# Crystals that contain gallium and their calculated minimum direct gaps

These 12 crystals that contain gallium are listed with their minimum direct gaps, which we calculated with WC in ABINIT. The atoms sit where a prior PBE relaxation put them. No calculation is needed for the mean atomic mass, since the formula fixes it.

```
crystal       structure  minimum direct gap (eV)  mean atomic mass (u)
NbGaO4             Cmmm                    1.547                 37.77
GaP         zinc blende                    1.458                 50.35
GaAlAs2            P3m1                    0.491                 61.64
Sc3GaO6             R-3                    4.316                 30.06
ScAlGa2O6            R3                    3.854                 30.74
Sc2GaInO6            R3                    3.171                 37.04
MgZnGa4O8         F-43m                    2.708                 35.47
AlGaIn2N4            Cm                    0.699                 47.80
Al3GaIn4N8           Cm                    0.693                 45.13
GaN         zinc blende                    1.469                 41.87
Ga3InB4O12          R32                    2.508                 27.96
LuAlGa2O6            R3                    3.430                 43.74
```

- Mean atomic mass and minimum direct gap roughly move against each other: where the mean atomic mass is higher, the minimum direct gap is mostly smaller.
- Compare LuAlGa2O6 and Ga3InB4O12. The mean atomic mass of LuAlGa2O6 is higher (43.74 u against 27.96 u), but its minimum direct gap is larger (3.430 eV against 2.508 eV).
- A further case that does not fit is GaP against Al3GaIn4N8. Here GaP has the higher mean atomic mass, 50.35 u to 45.13 u, but its minimum direct gap is larger, 1.458 eV to 0.693 eV.
- Sc3GaO6 has the largest minimum direct gap in the table, 4.316 eV, while GaAlAs2 has the smallest, 0.491 eV.